Calculated density of states near the Fermi level, degree of spin polarisation near the Fermi level and maximum atomic spin moment of crystals that contain oxygen

This table gives calculated values of density of states near the Fermi level, degree of spin polarisation near the Fermi level and maximum atomic spin moment for 12 crystals that contain oxygen. The calculations were done with PBE in VASP 6.6.1. These calculations start from crystal structures that had been relaxed with another method, namely LDA.

```
crystal      structure  DOS within 0.2 eV of the Fermi level (states/eV per atom)  degree of spin polarisation (%)  max. spin moment of an atom (μB)
Ba2TaFeO6       P4/mmm                                                      0.259                               45                             3.204
Sr2HfFeO6        Fm-3m                                                      0.341                              100                             1.636
Ba2GaFeO4F2     I4/mmm                                                      0.401                               65                             3.541
BaSrRu2O6         Imm2                                                      0.445                               15                             1.196
BaCaVO4           I4mm                                                      0.354                               84                             0.736
La2MnRuO6        Fm-3m                                                      0.275                               27                             2.567
Cr2SeO           P-4m2                                                      0.324                               44                             2.793
Fe2SeO           I-4m2                                                      0.858                               68                             2.726
Mn2SeO           I-4m2                                                      0.713                               55                             3.055
La2CoRuO6        Fm-3m                                                      0.520                               53                             1.578
CaVPbO4           I4mm                                                      0.276                               83                             0.788
SrCaVO4           I4mm                                                      0.298                               82                             0.730
```

There is no clear link between the density of states near the Fermi level and the maximum atomic spin moment among these crystals. The 3 crystals that contain selenium have a mean density of states near the Fermi level of 0.632 states/eV per atom, while the rest have a mean of 0.352 states/eV per atom.